Table of maximum atomic spin moment and formation energy for crystals of space group F-43m

The table covers 14 crystals of space group F-43m. Their maximum atomic spin moment and formation energy were obtained from calculations with LDA in VASP 6.6.1.

```
crystal    max. spin moment of an atom (μB)  formation energy (eV/atom)
CoCuAgSn                               0.00                      0.1617
CdNi4HgO8                              0.41                     −1.0237
MgV4CdO8                               0.47                     −2.4832
MgCdNi4O8                              0.60                     −1.3802
ZnCdNi4O8                              0.60                     −1.2039
CaCdNi4O8                              0.62                     −1.4089
Tm4CdHgS8                              1.59                     −1.4875
CsKMoF6                                1.60                     −2.8382
V4CdHgO8                               1.67                     −2.0515
FeCoRhSi                               2.59                     −0.3444
MnAlAgPt                               3.38                     −0.2486
MnGaAgPt                               3.42                     −0.0965
MnAgPtPb                               3.71                      0.2373
Ti2MnO4                                4.09                     −2.7774
```

The maximum atomic spin moment does not follow the formation energy in any clear way. The highest formation energy belongs to MnAgPtPb and the lowest formation energy to CsKMoF6. The 4 crystals that contain silver have a mean formation energy of 0.0135 eV/atom. For the others, the mean is −1.6999 eV/atom.